The elastic constant C12, longitudinal speed of sound and elastic constant C44 of 7 crystals of space group P4/mmm were calculated with MACE-MPA-0 by means of MACE. The values are reported in the table below.

```
crystal,C12 (GPa),longitudinal speed of sound (km/s),C44 (GPa)
HfGeN2,91.6,4.88,16.16
TiTaGe2,170.5,5.14,33.13
PtRuW6,251.2,4.18,51.04
LaMgNO,56.4,5.78,57.32
Ba3ZrSn2O9,76.5,6.14,78.68
ScAlBi2O6,100.2,5.91,84.14
Cs2NbSbO6,71.3,6.13,90.45
```

At one end of the range lies Ba3ZrSn2O9, with a longitudinal speed of sound of 6.14 km/s, and at the other end lies PtRuW6, with a longitudinal speed of sound of 4.18 km/s. In general, a higher longitudinal speed of sound is accompanied by a higher elastic constant C44, although the relation is not strict. Comparison of HfGeN2 with PtRuW6 shows a departure from this pattern. The longitudinal speed of sound of HfGeN2 is higher (4.88 km/s compared with 4.18 km/s), whereas its elastic constant C44 is lower (16.16 GPa compared with 51.04 GPa). A mean longitudinal speed of sound of 5.99 km/s is obtained for the 4 crystals that contain oxygen, as compared with 4.73 km/s for the others. Whether each of these crystals can actually be made is not established by such calculations. Some are known only as computed structures.